## Table: density and mean nearest-neighbour distance for crystals of space group Cmcm

We calculate density and mean nearest-neighbour distance for 11 crystals of space group Cmcm with MACE-MPA-0, using MACE 0.3.16, and list them below.

\begin{tabular}{lrr}
\hline
crystal & density (g/cm³) & mean nearest-neighbour distance (Å) \\
\hline
MnAl6 & 3.430 & 2.4859 \\
Al2SiO5 & 3.547 & 1.7907 \\
Na2Ge2Se5 & 3.742 & 2.5208 \\
SrMgO2 & 4.159 & 2.1360 \\
MgAs2O5 & 4.302 & 1.9039 \\
CrB & 6.321 & 1.9583 \\
SrSn4 & 6.367 & 3.2048 \\
AlMoB & 6.418 & 2.1578 \\
NiC & 7.262 & 1.6987 \\
MoB & 8.528 & 2.0864 \\
WB & 15.479 & 2.0945 \\
\hline
\end{tabular}

The mean nearest-neighbour distance is largest for SrSn4, at 3.2048 Å, and smallest for NiC, at 1.6987 Å. The table shows no consistent connection between mean nearest-neighbour distance and density. Compare SrMgO2 and WB. Their mean nearest-neighbour distances nearly match at 2.1360 Å and 2.0945 Å, while their densities stand clearly apart at 4.159 g/cm³ and 15.479 g/cm³.